Using rev-vdW-DF2 in VASP, the densities were calculated for 20 crystals that contain gallium, and the results are tabulated below. The mean atomic mass column follows directly from each formula and was not calculated.

| crystal | structure | density (g/cm³) | mean atomic mass (u) |
|---|---|---|---|
| Ta2GaC | R3m | 12.978 | 111 |
| GaBi2SbTe6 | Cm | 7.014 | 138 |
| GaTlO2 | P4mm | 6.966 | 77 |
| GaInO2 | P6_3/mmc | 6.945 | 54 |
| Ga4GeTe7 | P-3m1 | 6.415 | 104 |
| Ga3In2As2N3 | R3m | 6.111 | 63 |
| GaInO2 | Pna2_1 | 5.585 | 54 |
| Ga2In2SbAs3 | P3m1 | 5.345 | 89 |
| Al2Ga3Sb2N3 | R3m | 5.280 | 55 |
| GaAs | wurtzite | 5.147 | 72 |
| GaInSbBr | P3m1 | 4.999 | 97 |
| LiGaI4 | P-4m2 | 4.670 | 97 |
| AlGaBAs3 | Cm | 4.465 | 55 |
| GaInS2 | P6_3mc | 4.271 | 62 |
| GaB3P2N2 | R3m | 3.859 | 24 |
| ZnGa2S4 | I-42m | 3.824 | 48 |
| Ga2B4P3N3 | P3m1 | 3.621 | 26 |
| AlGaB2N4 | Pmm2 | 3.540 | 22 |
| GaH2N | P3m1 | 3.411 | 21 |
| GaB3PN3 | Pmm2 | 3.085 | 22 |

Where the density is higher, the mean atomic mass is mostly higher too. Compare GaInO2 (P6_3/mmc) with LiGaI4: the density is 6.945 g/cm³ against 4.670 g/cm³, so higher for GaInO2 (P6_3/mmc), while the mean atomic mass of GaInO2 (P6_3/mmc) is lower, 54 u against 97 u. Volume per atom explains it: 34.6 Å³ for LiGaI4 against 12.9 Å³ for GaInO2 (P6_3/mmc). As density is mean atomic mass divided by that volume, this outweighs the heavier atoms of LiGaI4. Similarly, Ga3In2As2N3 has a higher density than GaInSbBr, at 6.111 g/cm³ compared with 4.999 g/cm³, while its mean atomic mass is lower, at 63 u compared with 97 u. Density equals mean atomic mass over volume per atom. GaInSbBr has the heavier atoms, but at 32.1 Å³ per atom, against 17.1 Å³ for Ga3In2As2N3, they are spread out enough to make it the less dense. Ta2GaC has the highest density (12.978 g/cm³), while GaB3PN3 has the lowest density (3.085 g/cm³). GaBi2SbTe6 (7.014 g/cm³) and GaInO2 (P6_3/mmc) (6.945 g/cm³) differ little in density. Their mean atomic mass, however, is 138 u and 54 u respectively.